### Computed electron affinity and band gap of films with (110) faces

The following table gives calculated electron affinity and band gap for 7 films with (110) faces. The calculations used PBEsol as implemented in CP2K. All structures had been relaxed with HSE06 prior to the calculations reported here.

```
crystal,crystal structure,film,electron affinity (eV),band gap (eV)
LaNbO4(110),C2/c,9.8 Å,1.25,3.990
Mg2V2O7(110),C2/m,15.1 Å,4.72,2.829
Ba2Sn3O8(110),C2/m,11.4 Å,2.99,1.917
LaTaO4(110),Cmc2_1,3.8 Å,1.72,4.199
La2SeNF(110),C2/m,11.4 Å,2.60,1.921
Ca2Ge3O8(110),C2/m,5.1 Å,3.91,3.119
SrGeF6(110),Fm-3m,14.9 Å,3.04,4.733
```

Among the crystals listed, Mg2V2O7(110) has the largest electron affinity, at 4.72 eV, and LaNbO4(110) the smallest electron affinity, at 1.25 eV. In these crystals, the band gap and the electron affinity do not appear to be related in any clear way. Of the entries, 3 contain lanthanum. Their electron affinity averages 1.86 eV, against 3.67 eV for the others.